**Calculated density and elastic constant C13 for crystals that contain silver**

Here we collect 18 crystals that contain silver. For each, the density and elastic constant C13 were calculated with MACE-MPA-0, using MACE.

| crystal | density (g/cm³) | C13 (GPa) |
|---|---|---|
| AgW4 (I4/mmm) | 17.12 | 170 |
| Cu2AgIr (I-4m2) | 12.59 | 125 |
| Ag2Hg (P6/mmm) | 11.77 | 40 |
| NiAgRu6 (P-6m2) | 11.63 | 177 |
| TiCuAgW (P4mm) | 10.74 | 125 |
| NiCu2Ag (P-3m1) | 9.10 | 70 |
| CuAgSnBi (P3m1) | 8.96 | 39 |
| GdAg3Si2 (P6/mmm) | 7.68 | 60 |
| V3Zn8Ag (P4/mmm) | 7.47 | 95 |
| AlCuAg (I4mm) | 7.46 | 94 |
| LiAg2 (P-62m) | 7.30 | 35 |
| LiTa2AgSe6 (R3) | 6.90 | 34 |
| LiTaNbAgO6 (R3) | 6.68 | 63 |
| Ag2ICl (R-3m) | 6.13 | 29 |
| Li3Ag3SbAs (P3m1) | 5.86 | 22 |
| LiAgB2C2 (P-3m1) | 4.87 | 22 |
| KAgIBr (R3m) | 4.35 | 15 |
| Sc2CuAgS4 (I-4) | 3.52 | 57 |

For the density, the two extremes are AgW4, at 17.12 g/cm³, and Sc2CuAgS4, at 3.52 g/cm³. Crystals with a higher density mostly have a higher elastic constant C13 as well, although this is a tendency rather than a strict rule. Not every pair follows this. Although Ag2Hg has a higher density than V3Zn8Ag (11.77 g/cm³ against 7.47 g/cm³), its elastic constant C13 is lower (40 GPa against 95 GPa). The density of Ag2Hg (11.77 g/cm³) is close to that of NiAgRu6 (11.63 g/cm³). Their elastic constant C13, however, is quite different, 40 GPa for Ag2Hg and 177 GPa for NiAgRu6.